Computed mean nearest-neighbour distance and density of crystals that contain arsenic

Here are 6 crystals that contain arsenic with their mean nearest-neighbour distance and density, calculated with LDA using the unnamed plane-wave code. The mean atomic mass in the table is not a calculated result. It follows directly from the formula.

```
crystal	structure	mean nearest-neighbour distance (Å)	density (g/cm³)	mean atomic mass (u)
NbAsO4	Cmmm	1.987	5.545	39
GaAs	wurtzite	2.423	5.466	72
AlB2As3	P-6m2	2.077	4.391	46
Al2Ga2As3P	R3m	2.393	4.330	56
MgGeAs2	I-42d	2.458	4.286	62
Al5As2P3	R3m	2.369	2.998	38
```

Looking at mean nearest-neighbour distance, MgGeAs2 comes out highest at 2.458 Å and NbAsO4 lowest at 1.987 Å. Crystals with a larger mean nearest-neighbour distance mostly have a higher mean atomic mass as well, though not in every case. MgGeAs2 and GaAs go the other way. The mean nearest-neighbour distance is 2.458 Å for MgGeAs2 and 2.423 Å for GaAs, so larger for MgGeAs2, but the mean atomic mass of MgGeAs2 is lower, 62 u against 72 u. Densities from LDA tend to be slightly too high, because the volumes it gives are usually slightly smaller than measured.